## The band gap and effective electron mass of crystals that contain yttrium as calculated

The table below lists the band gap and effective electron mass of 6 crystals that contain yttrium, as I calculated them with PBE in GPAW 26.7.0. For the structures I relied on a prior relaxation with PBEsol.

```
crystal       structure  band gap (eV)  electron mass (mₑ)
YSc2InO6             R3           4.00                 0.6
Y3ClO4           P4/mmm           1.55                 0.5
LaYAl2O6         P4/mmm           3.19                 0.5
LaYBr6              P-6           3.18                 1.9
YScIn2N4           Pmm2           1.49                 0.2
Y2Sc6AlGaN10         P1           0.39                 0.3
```

No crystal here has a band gap above that of YSc2InO6 (4.00 eV) or below that of Y2Sc6AlGaN10 (0.39 eV). In most pairs of crystals, the one with the larger effective electron mass also has the larger band gap. The tendency does not hold for LaYBr6 and YSc2InO6. The effective electron mass of LaYBr6 is larger (1.9 mₑ against 0.6 mₑ), but its band gap (3.18 eV) is smaller than that of YSc2InO6 (4.00 eV). The 3 crystals that contain oxygen have a mean band gap of 2.91 eV, the others one of 1.69 eV.

I cannot tell from these calculations whether every crystal listed here can be made. Some are known only on paper.